**Table of volume per atom, formation energy and band gap for crystals of four elements**

The table lists volume per atom, formation energy and band gap for 13 crystals of four elements, calculated with revPBE+D3 in SIESTA 5.4.2.

| crystal | volume per atom (Å³) | formation energy (eV/atom) | band gap (eV) |
|---|---|---|---|
| BiSbTe2S (R3m) | 31.10 | −0.22 | 0.54 |
| Cd3HgTe3S (Imm2) | 31.84 | −0.34 | 0.51 |
| Cd3HgTe3S (Ima2) | 31.79 | −0.34 | 0.55 |
| Al4Sb2AsP (Cm) | 25.46 | −0.35 | 1.00 |
| MgHg2Te2Se (P3m1) | 32.31 | −0.39 | 0.00 |
| MgZn2Te2Se (P3m1) | 28.47 | −0.56 | 0.83 |
| ZnCd2Hg2S5 (Imm2) | 24.23 | −0.56 | 0.81 |
| MgCd2Te2Se (P3m1) | 32.04 | −0.59 | 0.73 |
| Zn6Te2SeS3 (P31m) | 22.55 | −0.66 | 1.05 |
| Mg2CdHgI8 (Pm) | 40.34 | −1.08 | 2.11 |
| Mg6Te2SeS3 (P31m) | 26.33 | −1.28 | 2.29 |
| Mg6ZnCdO8 (Cmmm) | 10.23 | −2.33 | 1.94 |
| CsRbCd2F6 (Fm-3m) | 19.10 | −2.66 | 3.38 |

On the whole, the formation energy is lower where the band gap is larger. The trend does not hold for Al4Sb2AsP and MgCd2Te2Se. Al4Sb2AsP has the larger band gap, 1.00 eV against 0.73 eV, but its formation energy is higher, −0.35 eV/atom against −0.59 eV/atom. Another exception: Cd3HgTe3S (Ima2) exceeds MgHg2Te2Se in band gap (0.55 eV against 0.00 eV), while its formation energy of −0.34 eV/atom is higher than the −0.39 eV/atom of MgHg2Te2Se. Moving one element down its group does not shift the formation energy in one direction: MgZn2Te2Se −0.56 eV/atom, MgCd2Te2Se −0.59 eV/atom, MgHg2Te2Se −0.39 eV/atom. Averaged over the 8 crystals that contain tellurium, the formation energy is −0.55 eV/atom. Over the others it is −1.40 eV/atom. BiSbTe2S has the highest formation energy (−0.22 eV/atom), CsRbCd2F6 the lowest formation energy (−2.66 eV/atom).

Calculations of this kind cannot tell whether each crystal can be made, and some of them exist only on paper.